# Crystals that contain arsenic: Poisson's ratio, density, estimated Vickers hardness and transverse speed of sound

Here you will find 11 crystals that contain arsenic, each with its Poisson's ratio, density, estimated Vickers hardness and transverse speed of sound. None of these values are measured. They come from PET-OMAD-S+D3(BJ) calculations run in UPET 0.3.1.

```
crystal	structure	Poisson's ratio	density (g/cm³)	estimated Vickers hardness (GPa)	transverse speed of sound (km/s)
In2AsP	P-4m2	0.3106	5.4	4.20	2.3
GaInAs2	P-4m2	0.3022	5.6	4.35	2.3
Ga2In3AsP4	Imm2	0.3022	4.9	4.95	2.6
Ga4In4As3P5	Amm2	0.2950	5.1	5.05	2.6
Al3GaSbAs2P	Pm	0.2869	4.1	5.25	2.9
Al5SbAs2P2	I-4m2	0.2955	3.5	5.29	3.2
Ga3SbAsP	Imm2	0.2784	5.3	5.33	2.6
Al4As3P	P-43m	0.2928	3.5	5.59	3.3
Al2AsP	P-4m2	0.2933	3.2	5.76	3.5
Ga2AsP	P-4m2	0.2758	4.9	6.00	2.8
Al2B2AsP3	Amm2	0.2810	3.2	8.57	4.2
```

The Poisson's ratio ranges from 0.2758 for Ga2AsP to 0.3106 for In2AsP. Across the table, a higher Poisson's ratio tends to go with a lower estimated Vickers hardness. Al2AsP and Al3GaSbAs2P go against this tendency. Al2AsP has the higher Poisson's ratio of the two (0.2933 against 0.2869), yet its estimated Vickers hardness (5.76 GPa) is higher than that of Al3GaSbAs2P (5.25 GPa).